Defect formation energy, outward shift of the neighbours and maximum shift of a host atom of niobium vacancies

Calculated values of defect formation energy, outward shift of the neighbours and maximum shift of a host atom for 10 niobium vacancies follow. Method: PET-MAD-S 1.6. Program: UPET 0.3.1.

```
crystal	crystal structure	defect	defect formation energy (eV)	mean outward shift of neighbours (Å)	max. shift of a host atom (Å)
BaNbO3	cubic perovskite	Nb vacancy, cell of 39 atoms	2.414	0.158	0.2
NbSeS	–	Nb vacancy, sheet, cell of 35 atoms	5.226	0.135	0.2
Ta2NbN3	Pmc2_1	Nb vacancy, cell of 23 atoms	3.872	0.108	0.2
NbN	WC type	Nb vacancy, cell of 35 atoms	0.149	0.100	0.1
Ta2Nb2Al10CuAg	I4/mmm	Nb vacancy, cell of 31 atoms	2.389	0.073	0.6
HfNb3N4	Imm2	Nb vacancy (site 1 of 2), cell of 31 atoms	1.723	0.072	0.1
HfNbCN	R3m	Nb vacancy, cell of 27 atoms	3.255	0.067	0.1
TiNbB2	Amm2	Nb vacancy, cell of 27 atoms	4.928	0.017	0.1
Ti2NbAlC2	P3m1	Nb vacancy (3-fold site), cell of 47 atoms	4.386	0.011	0.1
TaNbC2	R-3m	Nb vacancy, cell of 27 atoms	3.953	0.011	0.1
```

The Nb vacancy in Ta2Nb2Al10CuAg and the Nb vacancy in HfNb3N4 are close in outward shift of the neighbours, at 0.073 Å and 0.072 Å, yet far apart in maximum shift of a host atom, at 0.6 Å and 0.1 Å. Outward shift of the neighbours and maximum shift of a host atom tend to rise together: a larger outward shift of the neighbours mostly means a larger maximum shift of a host atom. Against this, the Nb vacancy in BaNbO3 has a larger outward shift of the neighbours than the Nb vacancy in Ta2Nb2Al10CuAg (0.158 Å against 0.073 Å) but a smaller maximum shift of a host atom (0.2 Å against 0.6 Å).

Each defect is neutral, and its energy is for exchange of atoms with the pure elements.